## Table of net spin moment per atom and formation energy, crystals of space group Fmmm

For 10 crystals of space group Fmmm, net spin moment per atom and formation energy were computed. The method was PBE, and the program was VASP 6.6.1. The table shows the results.

```
crystal      net moment per atom (μB)  formation energy (eV/atom)
Ca2Co2Rh3B4                      0.00                       -0.51
Y3Ni8B6                          0.00                       -0.46
Ca5Ni14B10                       0.00                       -0.33
Sr2Co5B4                         0.00                       -0.22
Ca2FeRh4C4                       0.04                        0.08
Na4CoPd                          0.27                        0.26
Y3Mn8B6                          0.77                       -0.33
La3Mn8B6                         0.82                       -0.21
CdFe3O4                          1.16                       -0.90
FeCo7Ni8                         1.24                       -0.01
```

Here the formation energy says little about the net spin moment per atom. No clear trend is seen. For the 3 crystals that contain calcium, the net spin moment per atom averages 0.01 μB. For the remaining crystals it averages 0.61 μB.